The table gives calculated values of the density and volume per atom for 10 crystals of four elements. The calculations were done in VASP 6.6.1 with PBEsol. It should be said that the mean atomic mass is taken from the formula and not from the calculations.

\begin{tabular}{lrrr}
\hline
crystal & mean atomic mass (u) & density (g/cm³) & volume per atom (Å³) \\
\hline
Cs3RbAu7Sn2 (R3m) & 161.6 & 8.823 & 30.406 \\
MgCdGe2P4 (I-4) & 50.7 & 3.825 & 22.023 \\
Ag2HgSiO4 (Pc) & 63.6 & 7.533 & 14.009 \\
NiAgSe2S2 (P2/m) & 64.8 & 5.891 & 18.258 \\
MgZn4CdSe6 (C2) & 72.7 & 5.041 & 23.939 \\
Mg2TaAlO6 (Fm-3m) & 35.3 & 5.390 & 10.861 \\
Al2B2SbP3 (Amm2) & 36.3 & 3.463 & 17.397 \\
BaCaNb2O6 (Amm2) & 45.9 & 5.820 & 13.103 \\
In6SbAs3P2 (Cm) & 91.4 & 5.382 & 28.213 \\
NbPt2Te2Se4 (C2/m) & 117.1 & 8.416 & 23.109 \\
\hline
\end{tabular}

- The volume per atom and the mean atomic mass seem to follow each other: in most cases, a crystal with a larger volume per atom also has a higher mean atomic mass.
- MgCdGe2P4 departs from this tendency: its volume per atom is larger than that of Ag2HgSiO4 (22.023 Å³ against 14.009 Å³), yet its mean atomic mass is lower (50.7 u against 63.6 u).
- Taking only the 3 crystals that contain oxygen, the mean volume per atom comes out as 12.658 Å³, compared with 23.335 Å³ for the remaining ones.
- Of the crystals in the table, Cs3RbAu7Sn2 has the largest volume per atom, at 30.406 Å³, and Mg2TaAlO6 has the smallest volume per atom, at 10.861 Å³.